Calculations with PBEsol, run in VASP 6.6.1, provide the density and formation energy of the 18 crystals that contain antimony in the table below. Unlike the other columns, the mean atomic mass comes from the formula alone, not from the calculations.

```
crystal,structure,density (g/cm³),formation energy (eV/atom),mean atomic mass (u)
WSb2,I4/mcm,11.50,0.2695,142.5
Al2GaSb2N,Cm,5.03,-0.2190,63.5
AlIn2Sb2P,Imm2,5.01,-0.1186,88.5
Li4SiSnSb4,Amm2,4.71,-0.0664,66.2
Ag6Au5Sb3,P3m1,12.57,0.1316,142.7
Al6SbAs5,P31m,3.81,-0.3655,54.9
In12BiSb4AsP6,Cm,5.47,-0.0827,97.3
K3SbSe4,R3c,3.66,-0.8293,69.4
Al3SbP2,I-4m2,3.17,-0.3599,44.1
Sb2Se3,R-3m,6.48,0.0272,96.1
La3Rh3SnSb2,Amm2,9.04,-0.9716,120.9
Al2GaSb2As,P3m1,4.51,-0.1509,73.7
AlIn3Sb2P2,C2,4.95,-0.1240,84.6
K2AuSbCl6,Fm-3m,3.52,-1.1349,61.0
NiCu8Sb3,I-4m2,9.24,0.0620,77.7
Ge3Sb4,P31c,5.52,0.2048,100.7
Ni8Cu2Ag2SnSb3,I4/mmm,9.94,-0.0964,81.0
Sb2SeSI2,Pmn2_1,5.14,-0.4161,101.4
```

In most cases, a crystal with a higher density also shows a higher formation energy. The tendency does not hold for La3Rh3SnSb2 and Li4SiSnSb4. Although La3Rh3SnSb2 has a higher density (9.04 g/cm³ against 4.71 g/cm³), its formation energy is lower than that of Li4SiSnSb4 (−0.9716 eV/atom against −0.0664 eV/atom).

The comparison of Ni8Cu2Ag2SnSb3 with Ge3Sb4 shows the same kind of departure. With 9.94 g/cm³ against 5.52 g/cm³, Ni8Cu2Ag2SnSb3 has the higher density, but its formation energy of −0.0964 eV/atom is lower than that of Ge3Sb4, which is 0.2048 eV/atom. The lowest formation energy belongs to K2AuSbCl6 (−1.1349 eV/atom), the highest formation energy to WSb2 (0.2695 eV/atom).